Crystals of three elements, calculated net spin moment per atom and density of states at the Fermi level

For 11 crystals of three elements, the net spin moment per atom and density of states at the Fermi level were computed at the PBEsol level in FLEUR and are listed here. The structures used here had been relaxed beforehand with PBE.

```
crystal,net moment per atom (μB),DOS at the Fermi level (states/eV per atom)
Mn2AlGa (Pmmm),1.21,0.52
ZrVH4 (R-3m),0.00,0.49
RuPbO3 (cubic perovskite),0.33,0.54
NaEuTl2 (P4/mmm),1.78,0.82
FeCoNi2 (P4/mmm),1.41,0.85
FeCoPd2 (P4/mmm),1.39,0.95
CaRuO3 (cubic perovskite),0.36,0.48
NaEuZn2 (P4/mmm),1.78,0.86
NaEuCd2 (P4/mmm),1.81,0.86
SrRuO3 (cubic perovskite),0.37,0.49
BaRuO3 (cubic perovskite),0.39,0.50
```

FeCoPd2 came out with the highest density of states at the Fermi level, 0.95 states/eV per atom, while CaRuO3 had the lowest density of states at the Fermi level, 0.48 states/eV per atom. As a tendency, a higher density of states at the Fermi level went with a larger net spin moment per atom in this table. An exception to this was found in FeCoPd2 compared with NaEuTl2: 0.95 states/eV per atom against 0.82 states/eV per atom for the density of states at the Fermi level, which is higher for FeCoPd2, but 1.39 μB against 1.78 μB for the net spin moment per atom, which is smaller for FeCoPd2. We saw the same kind of deviation for RuPbO3 and SrRuO3. Here RuPbO3 showed the higher density of states at the Fermi level (0.54 states/eV per atom, compared with 0.49 states/eV per atom for SrRuO3), but the net spin moment per atom computed for RuPbO3, 0.33 μB, was smaller than the 0.37 μB computed for SrRuO3. The density of states at the Fermi level rose steadily along CaRuO3 0.48 states/eV per atom, SrRuO3 0.49 states/eV per atom, BaRuO3 0.50 states/eV per atom, a series in which one element was replaced by the next one down its group. The mean density of states at the Fermi level was 0.50 states/eV per atom among the 4 crystals that contain ruthenium and 0.76 states/eV per atom among the rest.